Calculated values, HSE06 in the unnamed code: work function and density of states near the Fermi level for 7 films that contain tin, one row per crystal. Before these runs, the structures were relaxed with r2SCAN.

```
crystal        crystal structure    film  work function (eV)  DOS within 0.2 eV of the Fermi level (states/eV per atom)
Nb4Sn3(101)               I4/mmm   7.0 Å                3.68                                                       0.46
Ti3Sn(10-10)            P6_3/mmc  10.1 Å                4.41                                                       0.95
FeSn(10-11)               P6/mmm   8.4 Å                4.34                                                       0.32
NiIrSn4(101)              P4/mmm  14.5 Å                4.33                                                       0.26
La2Ni2Sn(100)             P4/mbm   3.7 Å                2.33                                                       0.67
AgSnBi(10-11)               R-3m  11.5 Å                4.42                                                       0.33
TaSn2(101)                I4/mcm  10.8 Å                4.34                                                       0.42
```

I checked whether the work function tracks the density of states near the Fermi level, and in this set it does not in any clear way. The work function runs from 2.33 eV for La2Ni2Sn(100) up to 4.42 eV for AgSnBi(10-11).